Formation energy, elastic constant C13, maximum zone-centre phonon frequency without LO shift and shear modulus for crystals that contain lead: calculated values

Listed below are 11 crystals that contain lead with their formation energy, elastic constant C13, maximum zone-centre phonon frequency without LO shift and shear modulus. All values were calculated with PET-OMAD-S in UPET.

| crystal | structure | formation energy (eV/atom) | C13 (GPa) | max. phonon at Γ, no LO shift (cm⁻¹) | shear modulus (GPa) |
|---|---|---|---|---|---|
| SnPbS4 | I-4 | -0.126 | 17 | 330 | 8.40 |
| Ge5Sn2Pb3 | R3m | 0.182 | 28 | 209 | 16.70 |
| Ge7Pb5 | P3 | 0.242 | 28 | 230 | 16.79 |
| SiGe2Pb | R3m | 0.233 | 37 | 353 | 19.63 |
| CdPb2Te2S | P-3m1 | -0.389 | 38 | 182 | 20.15 |
| Si5Pb3 | R3m | 0.368 | 30 | 440 | 25.25 |
| PtPbTeSe | P4/mmm | -0.075 | 20 | 173 | 25.54 |
| GePb4C3 | P-4m2 | 1.255 | 55 | 489 | 30.35 |
| CaPbS2 | R-3m | -1.363 | 42 | 254 | 33.05 |
| Ge2PbC | P-6m2 | 0.664 | 31 | 616 | 37.56 |
| Ti4HgPbC2 | P-6m2 | -0.679 | 66 | 630 | 73.93 |

Where the shear modulus is higher, the elastic constant C13 is mostly higher too. Against this tendency, PtPbTeSe has a higher shear modulus than SiGe2Pb (25.54 GPa against 19.63 GPa) and still a lower elastic constant C13 (20 GPa against 37 GPa). Likewise, Ge2PbC does not follow the tendency when set beside CdPb2Te2S. At 37.56 GPa, its shear modulus is higher than the 20.15 GPa of CdPb2Te2S, while its elastic constant C13 (31 GPa) is lower than that of CdPb2Te2S (38 GPa). The highest elastic constant C13 in the table is found for Ti4HgPbC2 (66 GPa), and the lowest for SnPbS4 (17 GPa).